Crystals of space group P2 that contain oxygen: formation energy, lattice parameter a and lattice parameter b

The table below gives the formation energy, lattice parameter a and lattice parameter b of 12 crystals of space group P2 that contain oxygen, calculated with SevenNet-l3i5+D3(BJ) in SevenNet.

\begin{tabular}{lrrr}
\hline
crystal & formation energy (eV/atom) & a (Å) & b (Å) \\
\hline
ScTa2AlO8 & -3.08 & 4.670 & 5.608 \\
ZrSn3O8 & -2.14 & 4.856 & 5.769 \\
YScTa2O8 & -3.25 & 4.983 & 5.697 \\
LaScTa2O8 & -3.22 & 5.107 & 5.726 \\
LaYTa2O8 & -3.29 & 5.224 & 5.602 \\
SiGeO4 & -2.23 & 5.553 & 4.951 \\
ZrHfTiSnO8 & -2.89 & 5.595 & 5.600 \\
TiSiO4 & -2.87 & 5.750 & 5.227 \\
Hf2N2O & -2.28 & 5.752 & 5.422 \\
SnSiO4 & -2.09 & 5.789 & 5.167 \\
HfSiO4 & -3.04 & 5.869 & 5.518 \\
ZrSiO4 & -2.94 & 5.931 & 5.545 \\
\hline
\end{tabular}

There is a general tendency for the lattice parameter b to be smaller where the lattice parameter a is larger. For ZrSiO4 and SiGeO4 the tendency is reversed. The lattice parameter a is 5.931 Å for ZrSiO4 and 5.553 Å for SiGeO4, while the lattice parameter b is 5.545 Å and 4.951 Å, so that the lattice parameter b of ZrSiO4 is larger despite its larger lattice parameter a. For TiSiO4 5.227 Å, ZrSiO4 5.545 Å, HfSiO4 5.518 Å, in which one element is replaced by the next one down its group, the lattice parameter b follows no consistent direction. Of the crystals in the table, 5 contain silicon. Their mean lattice parameter b is 5.282 Å, while that of the others is 5.632 Å. Of the crystals in the table, ZrSn3O8 has the largest lattice parameter b, at 5.769 Å, and SiGeO4 has the smallest lattice parameter b, at 4.951 Å.